For 12 crystals that contain indium, the density of states near the Fermi level and Fermi velocity were calculated with PBEsol using FLEUR MaX-R8.1. The results are given in the table below. Prior to these calculations, the structures were relaxed with r2SCAN. The mean atomic mass column was determined from the composition alone and did not depend on the calculations.

```
crystal           DOS within 0.2 eV of the Fermi level (states/eV per atom)  mean Fermi velocity (×10⁵ m/s)  mean atomic mass (u)
In2AsN (R3m)                                                           0.18                            3.77                 79.64
InAuO2 (R-3m)                                                          0.18                            1.89                 85.95
InN (WC type)                                                          0.19                            3.84                 64.41
InCuPd2 (P4/mmm)                                                       0.22                            6.36                 97.80
InBC (P-6m2)                                                           0.26                            7.12                 45.88
InNi2Cu (P4/mmm)                                                       0.35                            4.25                 73.94
InAg (R-3m)                                                            0.37                           11.51                111.34
GaInSbAs (P4mm)                                                        0.37                            8.01                 95.31
In3Ag (Cmmm)                                                           0.40                           11.25                113.08
InP (WC type)                                                          0.49                            8.58                 72.90
InTe (rock salt)                                                       0.49                            9.62                121.21
InSb (rock salt)                                                       0.64                            9.77                118.29
```

In most cases, a higher density of states near the Fermi level was accompanied by a higher Fermi velocity. The trend was broken by InP and InAg: although the density of states near the Fermi level was higher for InP (0.49 states/eV per atom) than for InAg (0.37 states/eV per atom), the Fermi velocity of InP was lower, at 8.58 ×10⁵ m/s against 11.51 ×10⁵ m/s.